**Computed Fermi velocities for a set of crystals with the fluorite structure**

Listed below are 19 crystals with the fluorite structure with their Fermi velocities, calculated in VASP at the r2SCAN level. All calculations start from structures relaxed earlier with PBEsol. Unlike the other columns, the mean atomic mass comes directly from the formula.

```
crystal  mean Fermi velocity (×10⁵ m/s)  mean atomic mass (u)
CoAg2                              9.55                 91.56
IrSn2                              8.20                143.21
CoSi2                              7.92                 38.37
LuH2                               7.75                 59.00
CoCu2                              7.26                 62.01
NiSi2                              6.77                 38.29
LaH2                               5.47                 46.98
RhO2                               4.68                 44.97
SnS2                               4.18                 60.94
IrMo2                              4.02                128.04
RhMo2                              3.87                 98.27
CoRh2                              3.73                 88.25
CoRu2                              3.50                 87.02
CoMo2                              3.42                 83.61
ZrSe2                              3.33                 83.06
TiS2                               2.53                 37.33
TiH2                               2.00                 16.63
CoNi2                              1.62                 58.77
PrO2                               0.93                 57.64
```

Of all entries, CoAg2 has the highest Fermi velocity (9.55 ×10⁵ m/s) and PrO2 the lowest Fermi velocity (0.93 ×10⁵ m/s). Within this table, knowing the mean atomic mass of a crystal does not indicate its Fermi velocity. Along CoMo2 3.42 ×10⁵ m/s, RhMo2 3.87 ×10⁵ m/s, IrMo2 4.02 ×10⁵ m/s, only one element changes, each time to the next heavier member of its group, and the Fermi velocity grows with every step. A similar mean atomic mass does not imply a similar Fermi velocity: LuH2 has 59.00 u and 7.75 ×10⁵ m/s, CoNi2 has 58.77 u and 1.62 ×10⁵ m/s.